**Calculated ionisation energy and electron affinity for single layers**

For 17 single layers, the ionisation energy and electron affinity were calculated with revTPSS. The calculations were done in VASP 6.6.1. The table shows the results. The crystal structures had been relaxed with PBE+D3(BJ) before these calculations.

| crystal | ionisation energy (eV) | electron affinity (eV) |
|---|---|---|
| MnBi2Te4 | 4.8 | 3.98 |
| WSe2 | 5.2 | 3.47 |
| MoSe2 | 5.4 | 3.82 |
| WSeS | 5.4 | 3.70 |
| Bi2Sb2Te3S3 | 5.5 | 4.70 |
| SnO | 5.5 | 2.95 |
| HfSe2 | 5.6 | 5.02 |
| Ga3In3Te2Se4 | 5.6 | 3.98 |
| Zr2Se3S | 5.8 | 5.29 |
| WMoS4 | 5.8 | 4.03 |
| GeSn2Se6 | 5.9 | 5.46 |
| InSe | 6.1 | 4.30 |
| ZrHfS4 | 6.4 | 5.29 |
| ZrSnS4 | 6.6 | 6.25 |
| SnS2 | 6.8 | 5.15 |
| PtO2 | 7.1 | 5.18 |
| BiClO | 7.5 | 4.65 |

- Of all crystals in the table, BiClO has the highest ionisation energy, at 7.5 eV. MnBi2Te4 has the lowest ionisation energy, at 4.8 eV.
- Crystals with a larger electron affinity tend to have a higher ionisation energy as well. This is a general trend and not a strict rule.
- Comparing GeSn2Se6 and BiClO shows an exception. The electron affinity is larger for GeSn2Se6 (5.46 eV) than for BiClO (4.65 eV). The ionisation energy, however, is lower for GeSn2Se6 (5.9 eV) than for BiClO (7.5 eV).
- I split the table into two groups. The 3 crystals that contain oxygen have a mean ionisation energy of 6.7 eV. For the rest, the mean is 5.8 eV.
- Bi2Sb2Te3S3 and BiClO have nearly the same electron affinity, 4.70 eV and 4.65 eV. Their ionisation energy, however, is clearly different: 5.5 eV against 7.5 eV.